**Data brief on crystals that contain fluorine: mean nearest-neighbour distance and band gap**

For 13 crystals that contain fluorine, I give the mean nearest-neighbour distance and band gap below. These are calculated values, obtained with rSCAN as implemented in GPAW. The mean atomic mass is not a calculated result. It follows directly from the formula.

| crystal | structure | mean atomic mass (u) | mean nearest-neighbour distance (Å) | band gap (eV) |
|---|---|---|---|---|
| RbZnF3 | cubic perovskite | 41.57 | 2.2165 | 4.62 |
| SrF2 | fluorite | 41.87 | 2.5018 | 7.58 |
| RbKF2 | P4/mmm | 40.64 | 2.7336 | 6.40 |
| Cs2BrF | P4/mbm | 91.18 | 3.0873 | 4.60 |
| LuF3 | ReO3 type | 57.99 | 2.1348 | 6.66 |
| Rb3KF4 | Pm-3m | 46.44 | 2.7715 | 6.37 |
| Cs2ClF | P4/mbm | 80.07 | 3.0516 | 5.45 |
| MgCdNF | P3m1 | 42.43 | 2.0376 | 0.00 |
| LiF | wurtzite | 12.97 | 1.8622 | 8.41 |
| LiF | rock salt | 12.97 | 2.0075 | 10.06 |
| CdF2 | fluorite | 50.14 | 2.3277 | 3.76 |
| YF3 | ReO3 type | 36.48 | 2.1698 | 8.00 |
| PbF2 | fluorite | 81.73 | 2.5507 | 4.83 |

As a rule, the mean atomic mass is lower where the band gap is larger, with some exceptions. I note an exception in LuF3 and RbZnF3. The band gap is 6.66 eV for LuF3 and 4.62 eV for RbZnF3, and the mean atomic mass is 57.99 u and 41.57 u, so the mean atomic mass of LuF3 is higher.

I find another exception in Cs2ClF and MgCdNF: Cs2ClF has the larger band gap of the two (5.45 eV versus 0.00 eV) and still shows a higher mean atomic mass (80.07 u versus 42.43 u). For band gap, the range runs from 0.00 eV for MgCdNF up to 10.06 eV for LiF (rock salt).